### Films with (110) faces: surface energy, minimum direct gap and ionisation energy

We report the surface energy, minimum direct gap and ionisation energy of 8 films with (110) faces. The values were obtained from PBE calculations in SIESTA 5.4.2.

\begin{tabular}{lrrrrr}
\hline
crystal & crystal structure & film & surface energy (J/m²) & minimum direct gap (eV) & ionisation energy (eV) \\
\hline
HfGeTe4(110) & Cmc2\_1 & 7.7 Å & 0.5 & 0.473 & 4.7 \\
PbTe(110) & rock salt & 13.9 Å & 0.3 & 0.972 & 4.7 \\
Mg3Zn2O5(110) & I4/mmm & 4.3 Å & 0.9 & 2.577 & 5.0 \\
Cs2ScInF6(110) & Fm-3m & 10.0 Å & 0.2 & 3.239 & 5.1 \\
LiSi2N3(110) & Cmc2\_1 & 9.2 Å & 1.8 & 3.834 & 5.4 \\
Ta2O5(110) & Cmmm & 3.7 Å & 0.6 & 2.760 & 6.6 \\
TiO2(110) & I4\_1/amd & 5.4 Å & 0.9 & 2.804 & 7.0 \\
SiGeO4(110) & C222\_1 & 5.1 Å & 0.5 & 4.256 & 8.4 \\
\hline
\end{tabular}

A higher ionisation energy generally goes with a larger minimum direct gap, although not in every case. Ta2O5(110) and Cs2ScInF6(110) run against this tendency. Ta2O5(110) has the higher ionisation energy of the two (6.6 eV against 5.1 eV), yet its minimum direct gap is smaller (2.760 eV against 3.239 eV).